# Computed ionisation energy and minimum direct gap for films with (100) faces

This table lists the ionisation energy and minimum direct gap of 9 films with (100) faces, calculated with revPBE in GPAW 26.7.0. For the structures, we relied on a prior relaxation with PBE.

| crystal | crystal structure | film | ionisation energy (eV) | minimum direct gap (eV) |
|---|---|---|---|---|
| Al2O3(100) | C2/m | 11.6 Å | 6.81 | 4.491 |
| HfO2(100) | P4_2/nmc | 3.6 Å | 6.02 | 3.991 |
| AlGa4P5(100) | Imm2 | 7.8 Å | 5.42 | 1.426 |
| GaPSe4(100) | I-4 | 6.0 Å | 5.36 | 1.606 |
| AlGa2P2N(100) | Imm2 | 3.6 Å | 5.13 | 1.187 |
| Ga3As2P(100) | Imm2 | 8.0 Å | 4.96 | 1.424 |
| ZrO2(100) | P4_2/nmc | 5.4 Å | 4.80 | 2.669 |
| SnPb4Te4Se(100) | Imm2 | 4.6 Å | 4.30 | 1.126 |
| Pb5Te2Se3(100) | C2/m | 6.5 Å | 4.22 | 0.586 |

On the whole, a higher ionisation energy goes along with a larger minimum direct gap in this table. Compare AlGa4P5(100) with ZrO2(100). Although the ionisation energy of AlGa4P5(100) is higher (5.42 eV against 4.80 eV), its minimum direct gap is smaller, at 1.426 eV against 2.669 eV. At 6.81 eV, the ionisation energy of Al2O3(100) is the highest ionisation energy here. The lowest ionisation energy is that of Pb5Te2Se3(100), at 4.22 eV. On average, the ionisation energy is 5.88 eV for the 3 crystals that contain oxygen and 4.90 eV for the rest.